Using PET-MAD-S 1.6 as implemented in UPET 0.3.1, we computed the elastic constant C33, elastic constant C11 and formation energy of 18 crystals that contain lithium. The table below summarizes these values.

| crystal | structure | C33 (GPa) | C11 (GPa) | formation energy (eV/atom) |
|---|---|---|---|---|
| LiAgH3 | R3c | 69.1 | 80.35 | 0.1083 |
| Li2La | P6/mmm | 42.2 | 29.69 | 0.0796 |
| LiBe2Ge2 | P4/nmm | 163.7 | 118.76 | -0.0011 |
| Li6SeC | P-6m2 | 93.3 | 64.20 | -0.3122 |
| Li5As | R32 | 46.1 | 21.39 | -0.3404 |
| LiSbS3 | R3c | 95.1 | 81.02 | -0.4519 |
| LiSc2Ga2 | P4/mbm | 94.1 | 44.31 | -0.5176 |
| LiCuHBr | R3m | 62.5 | 52.04 | -0.5423 |
| Li4PH | I4_1/a | 78.7 | 45.47 | -0.5873 |
| SrLiN | P4_2/mmc | 107.1 | 115.08 | -0.6452 |
| LiIn2BiSe2 | I-4m2 | 40.6 | 62.81 | -0.6603 |
| LiNbP2 | R-3m | 86.0 | 127.06 | -0.6927 |
| Li2AlGaTe4 | I-4 | 41.9 | 40.36 | -0.8191 |
| Li2NCl | P-6m2 | 116.8 | 33.06 | -1.1459 |
| Li2ZnSiS4 | I-4 | 65.5 | 66.84 | -1.2071 |
| Li3AuBr4 | I4/mmm | 36.0 | 71.03 | -1.3531 |
| Li4AsF | R-3m | 79.7 | 74.56 | -1.4142 |
| Li2ClF | P4/mmm | 88.9 | 89.84 | -2.4496 |

Within this table, the formation energy and the elastic constant C11 show no clear relation to each other. The values of the formation energy span from -2.4496 eV/atom, found for Li2ClF, to 0.1083 eV/atom, found for LiAgH3.